# Maximum zone-centre phonon frequency without LO shift and effective electron mass of crystals of four elements

The table below lists the maximum zone-centre phonon frequency without LO shift and effective electron mass of 8 crystals of four elements, calculated with PBE in the unnamed code.

```
crystal             max. phonon at Γ, no LO shift (cm⁻¹)  electron mass (mₑ)
RbCa2AsSe (I-4m2)                                    236               0.262
Mg2Zn4Se5S (P3m1)                                    323               0.140
Sc3GaIn2N6 (R3)                                      599               0.199
La2BeSb2Te (P-6m2)                                   727               0.576
LuScAl2O6 (P2_1/c)                                   803               0.429
HfSi2SnO8 (Cmmm)                                     824               0.362
TaNb2BiO10 (Amm2)                                    927               1.012
BaSnP2O8 (C2/m)                                     1138               0.685
```

Where the effective electron mass is larger, the maximum zone-centre phonon frequency without LO shift is mostly higher as well. La2BeSb2Te goes against this trend. Its effective electron mass is larger than that of HfSi2SnO8, 0.576 mₑ against 0.362 mₑ. Yet its maximum zone-centre phonon frequency without LO shift is lower, 727 cm⁻¹ against 824 cm⁻¹.

For the 4 crystals in the table that contain oxygen, the mean effective electron mass comes to 0.622 mₑ. The remaining crystals have a mean of 0.294 mₑ. At 1.012 mₑ, the effective electron mass of TaNb2BiO10 is the largest listed here. The smallest value, 0.140 mₑ, is that of Mg2Zn4Se5S.